Below are 9 films that contain molybdenum. For each, work function, surface energy and density of states near the Fermi level were computed with r2SCAN in VASP.

\begin{tabular}{lrrrrr}
\hline
crystal & crystal structure & film & work function (eV) & surface energy (J/m²) & DOS within 0.2 eV of the Fermi level (states/eV per atom) \\
\hline
LiMoC2(11-20) & R-3m & 6.1 Å & 4.60 & 1.0 & 0.2 \\
MoO2(001) & Fd-3m & 4.1 Å & 5.04 & 0.4 & 0.3 \\
MoSiC2(11-20) & R3m & 9.3 Å & 4.53 & 2.0 & 0.4 \\
AlMoB(001) & Cmcm & 7.7 Å & 4.40 & 3.0 & 0.5 \\
Zr3Ru2MoSi3(010) & Amm2 & 17.7 Å & 3.93 & 2.6 & 0.5 \\
TaMoO4(100) & Cmmm & 6.9 Å & 4.18 & 1.1 & 0.6 \\
AlWMo(100) & I4mm & 8.1 Å & 4.05 & 3.0 & 0.7 \\
W5Mo2(100) & Fmmm & 7.9 Å & 4.26 & 4.0 & 0.8 \\
Ag2Mo3(100) & C2/m & 6.8 Å & 4.40 & 2.8 & 1.0 \\
\hline
\end{tabular}

Crystals with a higher surface energy tend to have a higher density of states near the Fermi level. AlMoB(001) breaks the tendency. With 3.0 J/m², its surface energy is higher than the 1.1 J/m² of TaMoO4(100). Its density of states near the Fermi level of 0.5 states/eV per atom is lower than the 0.6 states/eV per atom of TaMoO4(100). The density of states near the Fermi level ranges from 0.2 states/eV per atom for LiMoC2(11-20) to 1.0 states/eV per atom for Ag2Mo3(100).